**Memo on distance to the site's neighbours and change in volume per atom of point defects in crystals that contain zinc**

This memo covers 11 point defects in crystals that contain zinc. For each one the table gives the distance to the site's neighbours and change in volume per atom, calculated with PBE+D3(BJ) in CP2K 2026.2.

| crystal | crystal structure | defect | mean distance to neighbours (Å) | change in volume (%) |
|---|---|---|---|---|
| Zn2In2CdO6 | R3m | 16.7% Ga | 1.90 | 0.003 |
| Zn5CdS6 | R3m | 20% Al | 2.32 | 1.752 |
| Zn6TeSeS4 | P3m1 | 4.17% Al | 2.36 | 0.854 |
| ZnGeAs2 | I-42d | 12.5% Cu | 2.37 | -0.788 |
| Zn4Se3S | Cm | 16.7% As | 2.42 | -0.204 |
| Zn6SeS5 | P3m1 | Ga-doped, cell of 36 atoms | 2.47 | 1.228 |
| Rb2Zn3GeAs4 | C222 | 25% S | 2.53 | 0.367 |
| Zn2HgTe2Se | I-4m2 | Li-doped, cell of 30 atoms | 2.64 | -2.048 |
| ZnTe | zinc blende | 3.7% Al | 2.66 | 0.821 |
| ZnCd2HgTe4 | I-4 | Ga-doped, cell of 32 atoms | 2.78 | -0.053 |
| ZnCd2Hg3Se6 | Cm | 8.33% Cl | 2.94 | 1.954 |

- The distance to the site's neighbours ranges from 1.90 Å for Zn2In2CdO6 with 16.7% Ga to 2.94 Å for ZnCd2Hg3Se6 with 8.33% Cl.
- Within this table, the distance to the site's neighbours does not follow the change in volume per atom in either direction.
- Mean distance to the site's neighbours: 2.79 Å for the 3 crystals that contain mercury, 2.38 Å for the others.